**Calculated mean nearest-neighbour distance and density for crystals of four elements**

The table below covers 17 crystals of four elements. The mean nearest-neighbour distance and density in it were calculated with SevenNet-l3i5, using SevenNet. You get the mean atomic mass straight from the formula, so it isn't a calculated result.

<table>
<tr><th>crystal</th><th>structure</th><th>mean atomic mass (u)</th><th>mean nearest-neighbour distance (Å)</th><th>density (g/cm³)</th></tr>
<tr><td>NiIr3Si3Ge</td><td>Pm</td><td>99.0</td><td>2.409</td><td>11.503</td></tr>
<tr><td>In2Ni6BiSb</td><td>Pmm2</td><td>91.3</td><td>2.530</td><td>9.310</td></tr>
<tr><td>TaPb2BiO6</td><td>Pmm2</td><td>90.0</td><td>2.097</td><td>8.519</td></tr>
<tr><td>ZrNbCN</td><td>P4/mmm</td><td>52.5</td><td>2.271</td><td>7.338</td></tr>
<tr><td>Ba2TaFeO6</td><td>P4/mmm</td><td>60.7</td><td>2.170</td><td>7.249</td></tr>
<tr><td>ZnHg5Te3Se3</td><td>Cm</td><td>140.7</td><td>2.709</td><td>7.162</td></tr>
<tr><td>AlGaAg2O4</td><td>C2/m</td><td>47.1</td><td>2.084</td><td>6.925</td></tr>
<tr><td>GaCuHg2S4</td><td>I-4</td><td>82.8</td><td>2.389</td><td>6.040</td></tr>
<tr><td>BaSrZr2O6</td><td>Pmm2</td><td>50.3</td><td>2.239</td><td>5.522</td></tr>
<tr><td>LiNb4O5F</td><td>P4/mmm</td><td>43.4</td><td>2.174</td><td>5.426</td></tr>
<tr><td>Ca2NbRuO6</td><td>I4/m</td><td>37.0</td><td>2.100</td><td>5.008</td></tr>
<tr><td>Si2Ge2SnC</td><td>P3m1</td><td>55.4</td><td>2.221</td><td>4.679</td></tr>
<tr><td>Mg2SiGeO6</td><td>R3</td><td>24.5</td><td>1.867</td><td>4.268</td></tr>
<tr><td>NaLiGa2Te4</td><td>I-4</td><td>85.0</td><td>2.729</td><td>4.246</td></tr>
<tr><td>NaSc2NbO6</td><td>P4mm</td><td>30.2</td><td>2.024</td><td>3.670</td></tr>
<tr><td>Na4VAlO6</td><td>F222</td><td>22.2</td><td>2.030</td><td>3.446</td></tr>
<tr><td>Si2GeCO8</td><td>P3</td><td>22.4</td><td>1.530</td><td>2.638</td></tr>
</table>

The mean nearest-neighbour distance spans from 1.530 Å for Si2GeCO8 up to 2.729 Å for NaLiGa2Te4. So mean nearest-neighbour distance and mean atomic mass tend to rise together, and a larger mean nearest-neighbour distance generally means a higher mean atomic mass. Against the trend, ZrNbCN has a larger mean nearest-neighbour distance than TaPb2BiO6, 2.271 Å against 2.097 Å, and a mean atomic mass that is lower, 52.5 u against 90.0 u. For TaPb2BiO6 and Ca2NbRuO6 the mean nearest-neighbour distance hardly differs (2.097 Å and 2.100 Å), while the mean atomic mass clearly does (90.0 u and 37.0 u).